This entry records calculated effective electron mass and minimum direct gap for 8 single layers. All values were obtained with r2SCAN as implemented in GPAW 26.7.0. The structures used here are those obtained from a relaxation with rev-vdW-DF2.

| crystal | electron mass (mₑ) | minimum direct gap (eV) |
|---|---|---|
| WS2 | 0.315 | 2.0 |
| Ge2SeS | 0.278 | 1.6 |
| Pb2TeSe | 0.166 | 1.2 |
| Sn4SeS3 | 0.204 | 1.4 |
| ScGe2SbSe5 | 0.294 | 0.9 |
| LiSbO2 | 0.336 | 3.3 |
| Pb4Te2SeS | 0.700 | 0.6 |
| W2TeSe3 | 0.487 | 1.6 |

The effective electron mass ranges from 0.166 mₑ for Pb2TeSe to 0.700 mₑ for Pb4Te2SeS. The minimum direct gap and the effective electron mass do not appear to be related in any clear way here. The mean effective electron mass is 0.451 mₑ among the 3 crystals that contain tellurium and 0.285 mₑ among those that do not.